### Calculation results for crystals that contain lanthanum, volume per atom and density

SevenNet 0.13.0 was used with SevenNet-0 to calculate the volume per atom and density of 15 crystals that contain lanthanum. The table gives the results. The mean atomic mass is not a calculated result. It follows from the formula. Not every crystal here is known to be makeable. Some exist only on paper. Calculations like these cannot settle that.

```
crystal             mean atomic mass (u)  volume per atom (Å³)  density (g/cm³)
Ba2LaAsO6 (Fm-3m)                     58                  15.3            6.336
LaScO3 (R-3c)                         46                  13.6            5.673
La2AgSi3Ge3 (Amm2)                    76                  21.9            5.783
LaN (rock salt)                       76                  18.7            6.797
LaYGa2O6 (R32)                        46                  11.8            6.528
La2PN (P4/nmm)                        81                  23.8            5.629
LaTiO3 (P3m1)                         47                  13.3            5.874
LaYAl2O6 (R32)                        38                  10.8            5.807
LaCu2Ge2 (I4/mmm)                     82                  18.4            7.435
LaNbSn2O6 (P4/mmm)                    57                  16.4            5.736
La4Sb2O3 (P-6m2)                      94                  25.3            6.172
LaCl3 (P6_3/m)                        61                  27.4            3.721
La2InNi2 (P4/mbm)                    102                  22.7            7.463
LiLaW2O8 (I-4)                        53                  14.0            6.361
Ca2LaTaO6 (Pmm2)                      50                  17.6            4.685
```

Where the volume per atom is larger, the mean atomic mass is mostly higher too. Check LaCl3 and LaCu2Ge2 for yourself. LaCl3 has the larger volume per atom (27.4 Å³, against 18.4 Å³ for LaCu2Ge2), yet its mean atomic mass (61 u) is lower than that of LaCu2Ge2 (82 u). The mean volume per atom is 15.3 Å³ for the 9 crystals that contain oxygen. It is 22.1 Å³ for the remaining ones.